## Results for crystals of space group P-6m2 that contain hydrogen: lattice parameter c, formation energy, Debye temperature and density

For 6 crystals of space group P-6m2 that contain hydrogen, the lattice parameter c, formation energy, Debye temperature and density were calculated with PBEsol, using VASP, and are summarised in the table.

\begin{tabular}{lrrrr}
\hline
crystal & c (Å) & formation energy (eV/atom) & elastic Debye temperature (K) & density (g/cm³) \\
\hline
CdAgHCO3 & 3.6563 & -0.74 & 212 & 5.59 \\
VSnH & 4.0696 & -0.07 & 436 & 7.66 \\
CaScSiH & 4.2298 & -0.47 & 404 & 2.55 \\
CaScGeH & 4.2466 & -0.58 & 344 & 3.51 \\
SrScGeH & 4.4389 & -0.61 & 327 & 4.23 \\
BaScGeH & 4.5898 & -0.60 & 287 & 4.86 \\
\hline
\end{tabular}

The highest Debye temperature in the table is found for VSnH (436 K), the lowest for CdAgHCO3 (212 K). A general tendency is seen: as the Debye temperature becomes higher, the formation energy mostly becomes higher too. An exception is seen for SrScGeH and BaScGeH: SrScGeH has the higher Debye temperature of the two (327 K against 287 K), yet its formation energy is lower (-0.61 eV/atom against -0.60 eV/atom). The series CaScGeH 344 K, SrScGeH 327 K, BaScGeH 287 K, in which one element is exchanged down its group, shows the Debye temperature falling at each step. Whether each of these crystals can actually be made is not established by such calculations, and some exist only on paper.